The table below lists the maximum gap near the Fermi level and defect formation energy of 20 hafnium vacancies, all calculated with PBE in GPAW.

```
crystal    crystal structure                                                                 defect  max. gap near the Fermi level (eV)  defect formation energy (eV)
MgHf2ZnO6                 R3                             Hf vacancy (site 2 of 2), cell of 39 atoms                               4.261                         15.49
Hf3GeO8                P-43m                                           Hf vacancy, cell of 23 atoms                               4.037                         16.39
HfO2                P4_2/nmc    Hf vacancy, +1% biaxial strain in the (001) plane, cell of 23 atoms                               3.612                         15.88
Hf2SiGeO8                I-4                             Hf vacancy (site 2 of 2), cell of 23 atoms                               3.602                         16.32
Zr3HfO8                P-4m2                                           Hf vacancy, cell of 47 atoms                               3.385                         16.01
ZrHf3O8                 P2/m                             Hf vacancy (site 2 of 2), cell of 23 atoms                               3.153                         16.89
ZrHfO4                  Pban                                           Hf vacancy, cell of 23 atoms                               2.998                         15.98
HfSnO4                 F-43m                                           Hf vacancy, cell of 23 atoms                               2.770                         17.34
Hf3TiO8                 C222                             Hf vacancy (site 2 of 2), cell of 35 atoms                               2.455                         16.69
HfTiO4                P2_1/m                                           Hf vacancy, cell of 23 atoms                               2.249                         15.48
ZrHf2TiO8                 Pm                             Hf vacancy (site 1 of 2), cell of 23 atoms                               2.139                         15.77
Hf2VAlO8                 I-4                             Hf vacancy (site 1 of 2), cell of 23 atoms                               1.458                         15.57
ZrHfPtS6                   –                                    Hf vacancy, sheet, cell of 35 atoms                               1.274                          8.54
HfSeS                      –                                    Hf vacancy, sheet, cell of 35 atoms                               0.965                          7.64
Hf3TeS5                    –                      Hf vacancy (6-fold site), sheet, cell of 26 atoms                               0.861                          6.01
HfC                   P6_3mc                             Hf vacancy (site 2 of 2), cell of 31 atoms                               0.685                          7.58
Cs2HfI6                Fm-3m                                           Hf vacancy, cell of 35 atoms                               0.644                          6.91
HfTeSe                     –                                    Hf vacancy, sheet, cell of 35 atoms                               0.548                          5.02
HfSiC2                   R3m                                           Hf vacancy, cell of 27 atoms                               0.332                          7.00
HfSnTe4                  I-4  Hf vacancy, −1.2% biaxial strain in the (001) plane, cell of 29 atoms                               0.228                          2.09
```

The defect formation energy and the maximum gap near the Fermi level mostly move together in this table, with a higher defect formation energy usually meaning a larger maximum gap near the Fermi level. Compare the Hf vacancy in Hf3TiO8 with the Hf vacancy in MgHf2ZnO6: the defect formation energy is 16.69 eV for the Hf vacancy in Hf3TiO8 and 15.49 eV for the Hf vacancy in MgHf2ZnO6, so the Hf vacancy in Hf3TiO8 has the higher defect formation energy. Even so, its maximum gap near the Fermi level of 2.455 eV is smaller than the 4.261 eV of the Hf vacancy in MgHf2ZnO6.

Another pair that does not fit is the Hf vacancy in HfSnO4 and the Hf vacancy in HfO2. Although the Hf vacancy in HfSnO4 has the higher defect formation energy, at 17.34 eV versus 15.88 eV, its maximum gap near the Fermi level is smaller: 2.770 eV against 3.612 eV for the Hf vacancy in HfO2. The 12 crystals that contain oxygen have a mean defect formation energy of 16.15 eV, the others one of 6.35 eV. We treat the defects as neutral, and the energies assume atoms are exchanged with the pure elements.